Calculations with HSE06@PBE in GPAW gave the band gaps of 13 crystals that contain gallium. The table shows the results. All structures were first relaxed with PBE. The calculations here used those structures. The formula alone gives the mean atomic mass. No calculation is needed for it.

```
crystal,band gap (eV),mean atomic mass (u)
K4LiGaF8 (C2/m),6.9,27.50
Ga2SiO5 (Pnma),5.0,30.94
GaAl3N4 (P3m1),4.5,25.84
Al2GaN3 (Immm),3.8,27.62
AlGa5N6 (P31m),3.3,38.30
ZnAlGaSe4 (I-4),2.7,68.28
AlGaIn2N4 (Aem2),1.8,47.80
Ga5InP6 (Cm),1.8,54.11
YGa2InN4 (Cm),1.5,49.90
Ga2AsP (Pmn2_1),1.5,61.34
AlGa2In3N6 (P31m),1.5,49.58
Al3GaP2N2 (Pm),1.5,30.08
AlGaAu2S4 (I-4),1.2,77.36
```

The smallest band gap belongs to AlGaAu2S4 (1.2 eV). The largest belongs to K4LiGaF8 (6.9 eV). In most cases, a larger band gap comes with a lower mean atomic mass. ZnAlGaSe4 and Al3GaP2N2 go against this trend. ZnAlGaSe4 has the larger band gap of the two, 2.7 eV against 1.5 eV. Yet its mean atomic mass is higher: 68.28 u against 30.08 u. A mean band gap of 1.6 eV holds for the 4 crystals that contain indium. The other crystals have a mean band gap of 3.4 eV.